Table of minimum direct gap and ionisation energy for single layers

Each row gives the calculated minimum direct gap and ionisation energy for one of 12 single layers. The calculations used PBE+D3(BJ), run in VASP.

| crystal | minimum direct gap (eV) | ionisation energy (eV) |
|---|---|---|
| LiHf2CuSe5 | 0.4 | 4.6 |
| GaGeTe | 1.0 | 5.0 |
| Au2WS4 | 1.2 | 5.0 |
| NbReMo2S8 | 1.2 | 5.6 |
| SnSe | 1.2 | 4.4 |
| LiInI2Br2 | 1.8 | 6.7 |
| GeAsSe | 1.9 | 5.6 |
| P2S3 | 2.3 | 5.6 |
| Y2Se3 | 2.5 | 6.7 |
| AlGaCl6 | 4.0 | 7.9 |
| YCl3 | 5.0 | 8.3 |
| Si3As2O9 | 5.3 | 6.8 |

Of all entries, YCl3 has the highest ionisation energy, at 8.3 eV. SnSe has the lowest, at 4.4 eV. A higher ionisation energy generally goes with a larger minimum direct gap. The trend does not hold for GaGeTe against SnSe. Although GaGeTe has a higher ionisation energy, 5.0 eV compared with 4.4 eV, its minimum direct gap of 1.0 eV is smaller than the 1.2 eV of SnSe. LiInI2Br2 and P2S3 form a further exception. Although LiInI2Br2 has a higher ionisation energy (6.7 eV, compared with 5.6 eV for P2S3), its minimum direct gap is smaller: 1.8 eV, compared with 2.3 eV. LiInI2Br2 and Si3As2O9 have nearly the same ionisation energy, 6.7 eV and 6.8 eV, but clearly different minimum direct gaps, 1.8 eV and 5.3 eV.